For 20 point defects in crystals that contain strontium we calculated the maximum shift of a host atom and defect formation energy with MACE-MPA-0, using MACE 0.3.16, and collected the results in the table below.

```
crystal,crystal structure,defect,max. shift of a host atom (Å),defect formation energy (eV)
SrAl4,I4/mmm,"Sr vacancy, cell of 24 atoms",0.06,2.83
SrCaCu10,P6/mmm,"H interstitial, cell of 37 atoms",0.07,-0.03
SrCo2As2,I4/mmm,"As vacancy, cell of 24 atoms",0.07,2.87
SrHfCu2Sb4,P4mm,"Sr vacancy, cell of 31 atoms",0.07,2.69
SrTa2O6,P4/mmm,"Sr vacancy, cell of 35 atoms",0.08,7.82
SrGa2NiPt,P4/nmm,"Ni vacancy, cell of 29 atoms",0.12,0.55
Sr2LiGe3,Pnnm,"Sr vacancy (11-fold site), cell of 47 atoms",0.13,2.31
BaSrCl4,P4/mmm,"Cl interstitial, cell of 25 atoms",0.16,-0.16
Sr2TiO4,Immm,"Ti vacancy, −0.75% biaxial strain in the (100) plane, cell of 34 atoms",0.18,14.33
Sr2Zr7O16,R-3,"H interstitial, cell of 26 atoms",0.21,0.62
Sr2LiCoN2,P4_2/mnm,"Co vacancy, cell of 23 atoms",0.21,1.35
SrMg2FeH8,P-3m1,"Fe-on-Mg antisite, cell of 36 atoms",0.22,2.50
Sr2TiNbO6,P4/mmm,"O vacancy (next to 2 Nb), cell of 29 atoms",0.22,5.86
SrYPb6,Fm-3m,"Sr-on-Pb antisite, cell of 32 atoms",0.31,-0.22
Sr6BiSbN2,Fm-3m,"Kr interstitial, cell of 31 atoms",0.43,1.23
SrNi2Ge,P6_3/mmc,"Sr interstitial, cell of 33 atoms",0.50,2.79
Sr2GaIn2Pb,P3m1,"Ga interstitial, cell of 25 atoms",0.68,0.54
Sr2CuO3,Immm,"Sr interstitial, cell of 31 atoms",1.06,2.40
Ba2SrHfTi2O9,P3m1,"Sr interstitial, cell of 31 atoms",1.12,4.61
Sr2TiSnO6,I4/m,"Ti-on-Sr antisite, cell of 30 atoms",1.33,2.09
```

Within this set, there is no clear link between maximum shift of a host atom and defect formation energy. The Ti vacancy in Sr2TiO4 has the highest defect formation energy in the table, at 14.33 eV. The lowest defect formation energy belongs to the Sr-on-Pb antisite in SrYPb6, at -0.22 eV.

Only neutral defects are included, and the energies assume atoms are exchanged with the pure elements.